Take 11 crystals of three elements. Their minimum direct gaps were worked out with PBEsol+D3(BJ) in SIESTA 5.4.2, and that is what the table shows. The geometries used here come from an earlier relaxation with PBE+D3(BJ). We didn't calculate the mean atomic mass. You can read it off the chemical formula.

```
crystal          minimum direct gap (eV)  mean atomic mass (u)
MgCdCl4 (C2/m)                       4.1                    46
AlB3N4 (Pmm2)                        2.8                    14
AlB3N4 (Imm2)                        2.8                    14
Sn3SeS5 (R3)                         1.2                    66
Sn2SeS3 (P3m1)                       1.2                    69
Sn4SeS7 (Cm)                         1.1                    65
SnSeS (C2/m)                         1.0                    77
Sn2Se3S (Pm)                         0.7                    84
Al4Se3S3 (P2/m)                      0.6                    44
GaInSe2 (P-3m1)                      0.4                    86
BiSbS3 (R3m)                         0.3                    85
```

MgCdCl4 comes out with the largest minimum direct gap in the table, 4.1 eV, while BiSbS3 has the smallest, 0.3 eV. Looking across the table, a larger minimum direct gap tends to come with a lower mean atomic mass. An exception is Sn2SeS3: its minimum direct gap is larger than that of Al4Se3S3 (1.2 eV against 0.6 eV), yet its mean atomic mass is higher (69 u against 44 u). The mean minimum direct gap is 0.9 eV for the 7 crystals that contain sulfur and 2.5 eV for all the rest.